# Crystals that contain tantalum: calculated mean nearest-neighbour distance and density of states near the Fermi level

For 9 crystals that contain tantalum, we calculated the mean nearest-neighbour distance and density of states near the Fermi level using PBE as implemented in VASP, and the results are collected here. Mean atomic masses are taken from the chemical formulas rather than from the calculations.

| crystal | mean nearest-neighbour distance (Å) | mean atomic mass (u) | DOS within 0.2 eV of the Fermi level (states/eV per atom) |
|---|---|---|---|
| TaV4CN4 (P3m1) | 2.10 | 45.3 | 0.43 |
| TiTa2Nb2N5 (C2/m) | 2.15 | 66.6 | 0.36 |
| Ta3WC4 (C2/m) | 2.21 | 96.8 | 0.33 |
| TaRuP2 (Pmm2) | 2.46 | 86.0 | 0.50 |
| TaBiSe4 (Cmmm) | 2.63 | 117.6 | 0.22 |
| KTaS3 (cubic perovskite) | 2.63 | 63.2 | 0.34 |
| TaW (Cmme) | 2.75 | 182.4 | 0.71 |
| Ta3Mo4 (C2/m) | 2.75 | 132.4 | 0.49 |
| HfTaW (Imma) | 2.86 | 181.1 | 1.09 |

As a general tendency, the mean atomic mass is higher in crystals whose mean nearest-neighbour distance is larger. Compare KTaS3 and Ta3WC4: the mean nearest-neighbour distance is larger for KTaS3 (2.63 Å against 2.21 Å), while the mean atomic mass of KTaS3 is lower (63.2 u against 96.8 u). At the two ends of the mean nearest-neighbour distance range sit HfTaW, with 2.86 Å, and TaV4CN4, with 2.10 Å.